Calculated electron affinity and minimum direct gap for films with (110) faces that contain selenium

Below are calculated values of the electron affinity and minimum direct gap for 7 films with (110) faces that contain selenium, obtained with PBE+D3(BJ) in VASP. All structures were relaxed with PBE before these calculations.

\begin{tabular}{lrrrr}
\hline
crystal & crystal structure & film & electron affinity (eV) & minimum direct gap (eV) \\
\hline
HgSe(110) & zinc blende & 11.1 Å & 5.00 & 0.3 \\
ZnSe2(110) & Pa-3 & 9.0 Å & 4.36 & 0.9 \\
SnSeS(110) & Imma & 5.4 Å & 4.80 & 1.0 \\
CdSe(110) & zinc blende & 13.1 Å & 4.57 & 1.1 \\
KAg3Se2(110) & C2/m & 12.7 Å & 3.28 & 1.6 \\
InAgSe2(110) & I-42d & 4.4 Å & 4.05 & 1.9 \\
Si4SeO7(110) & – & 12 Å, Se at the surface & 3.89 & 2.7 \\
\hline
\end{tabular}

There is a general tendency for the electron affinity to be smaller where the minimum direct gap is larger. SnSeS(110) and ZnSe2(110) run against this tendency. Although the minimum direct gap of SnSeS(110) is larger, 1.0 eV as against 0.9 eV, its electron affinity (4.80 eV) is larger than that of ZnSe2(110) (4.36 eV). The largest minimum direct gap in the table belongs to Si4SeO7(110), at 2.7 eV, while HgSe(110) has the smallest, at 0.3 eV.